The table lists the densities of states near the Fermi level of 8 crystals of space group P-6m2, as calculated with PBE+D3 in GPAW 26.7.0. The crystal structures had been relaxed with PBE+D3(BJ) before these calculations. The column of mean atomic mass requires no calculation, as it is determined by the formula.

| crystal | mean atomic mass (u) | DOS within 0.2 eV of the Fermi level (states/eV per atom) |
|---|---|---|
| NaGaSeS | 50.9 | 0.472 |
| In2SbBr | 107.8 | 0.433 |
| ZnGeN2 | 41.5 | 0.358 |
| GaAuSeS | 94.4 | 0.348 |
| ZnSiN2 | 30.4 | 0.273 |
| ZnSnN2 | 53.0 | 0.261 |
| AlP3N4 | 22.0 | 0.257 |
| GaHgTe2 | 131.4 | 0.203 |

Knowing the mean atomic mass of a crystal in this table gives no clear indication of its density of states near the Fermi level. The series ZnSiN2 0.273 states/eV per atom, ZnGeN2 0.358 states/eV per atom, ZnSnN2 0.261 states/eV per atom exchanges one element for the next member of its group, but the density of states near the Fermi level does not change monotonically along it. The density of states near the Fermi level ranges from 0.203 states/eV per atom for GaHgTe2 to 0.472 states/eV per atom for NaGaSeS.